The table holds 7 crystals that contain yttrium with their volume per atom, shear modulus and bulk modulus, all calculated with PET-OMat-S using UPET.

```
crystal,structure,volume per atom (Å³),shear modulus (GPa),bulk modulus (GPa)
YSc2N3,Pmmm,12.65,134.14,175
YSc2AlN4,Cm,11.74,113.18,167
Y2ScAl2InN6,C2/m,12.03,102.29,131
Y2AlN3,Immm,12.87,89.73,162
YZrHfTi,Cm,23.51,38.73,70
YZn,CsCl type,22.92,32.73,55
YZrCu2Ru2,P3m1,16.73,27.36,129
```

YZrHfTi has the largest volume per atom in the table (23.51 Å³), and YSc2AlN4 has the smallest volume per atom (11.74 Å³). On the whole the bulk modulus falls as the volume per atom rises, with some exceptions.

I note YSc2N3 as an exception. Against YSc2AlN4, it has the larger volume per atom (12.65 Å³ against 11.74 Å³), while its bulk modulus is higher (175 GPa against 167 GPa). Averaged over the 4 crystals that contain nitrogen, the volume per atom is 12.32 Å³. For the rest it is 21.05 Å³.